Results: Debye temperature and volume per atom for crystals that contain oxygen

Below are the Debye temperature and volume per atom for 10 crystals that contain oxygen. All values are my own calculations, done with PET-MAD-S 1.6 in UPET.

| crystal | structure | elastic Debye temperature (K) | volume per atom (Å³) |
|---|---|---|---|
| Au2O | Pn-3m | 25.1 | 17.64 |
| LuTa4AgO12 | P-1 | 353.2 | 13.52 |
| Zn4TeO7 | F-43m | 359.2 | 13.13 |
| Na4WMoO8 | F-43m | 371.9 | 13.28 |
| HfWO4 | Pmmm | 432.2 | 11.91 |
| Ti2WMoO8 | Cm | 495.1 | 12.21 |
| NaLiTa2O4 | P-3m1 | 513.7 | 10.17 |
| HfTiRu2O8 | P2/m | 544.1 | 11.05 |
| LiNbO3 | R3c | 553.5 | 10.54 |
| MgO | wurtzite | 577.5 | 11.79 |

The volume per atom ranges from 10.17 Å³ for NaLiTa2O4 to 17.64 Å³ for Au2O. Sorting by volume per atom roughly reverses the order by Debye temperature, since larger volumes per atom tend to come with lower Debye temperatures. MgO and NaLiTa2O4 go against this. MgO has the larger volume per atom of the two, 11.79 Å³ compared with 10.17 Å³, but its Debye temperature, 577.5 K, is higher than the 513.7 K of NaLiTa2O4.